**Crystals with the zinc-blende structure: band gaps**

For 12 crystals with the zinc-blende structure, the band gaps were computed with PBE0, using VASP 6.6.1. The results are given in the table. We took the structures as relaxed with PBEsol and did not relax them again. Unlike the other columns, the mean atomic mass follows from the chemical formula and needs no calculation.

```
crystal,mean atomic mass (u),band gap (eV)
BAs,42.9,2.6
AlAs,51.0,2.8
ZnSe,72.2,3.2
BeTe,68.3,3.4
ZnO,40.7,3.1
LiBr,43.4,6.9
BP,20.9,2.7
HgS,116.3,1.1
AlP,29.0,3.0
AgI,117.4,3.1
ZnS,48.7,4.2
MgS,28.2,5.2
```

Of all the crystals listed, LiBr has the largest band gap, at 6.9 eV. The smallest value belongs to HgS, at 1.1 eV. In this table there is no clear relation between the mean atomic mass and the band gap. BAs and LiBr have nearly the same mean atomic mass (42.9 u and 43.4 u) but clearly different band gaps: 2.6 eV and 6.9 eV.